Calculated minimum direct gap, energy above the bulk and mean nearest-neighbour distance of sheets that contain indium

This table covers 9 sheets that contain indium. Its columns give the minimum direct gap, energy above the bulk and mean nearest-neighbour distance, computed with r2SCAN+D4 using the unnamed plane-wave code.

| crystal | form | minimum direct gap (eV) | energy above the bulk (J/m²) | mean nearest-neighbour distance (Å) |
|---|---|---|---|---|
| Ga3InSe4 | single layer | 2.36 | 0.225 | 2.4740 |
| InS | 3 layers | 2.30 | 0.420 | 2.5445 |
| AlIn3Se4 | 4 layers | 1.92 | 0.307 | 2.5429 |
| InSe | 3 layers | 1.90 | 0.350 | 2.6662 |
| GaInS2 | 2 layers | 1.90 | 0.239 | 2.4298 |
| In6Te2Se3S | 2 layers | 1.47 | 0.202 | 2.6436 |
| In2SeS | 4 layers | 1.28 | 0.212 | 2.5848 |
| GaInSe2 | 3 layers | 1.22 | 0.226 | 2.5558 |
| In2TeSe | 3 layers | 0.92 | 0.208 | 2.7429 |

Now compare the minimum direct gap with the mean nearest-neighbour distance. Crystals whose minimum direct gap is larger mostly have a smaller mean nearest-neighbour distance. This is a tendency, not a strict rule. InSe and GaInSe2 break the pattern. The minimum direct gap of InSe is larger: 1.90 eV against 1.22 eV. But its mean nearest-neighbour distance is larger: 2.6662 Å against 2.5558 Å. In the table, Ga3InSe4 has the largest minimum direct gap. That value is 2.36 eV. At the other end sits In2TeSe, with 0.92 eV.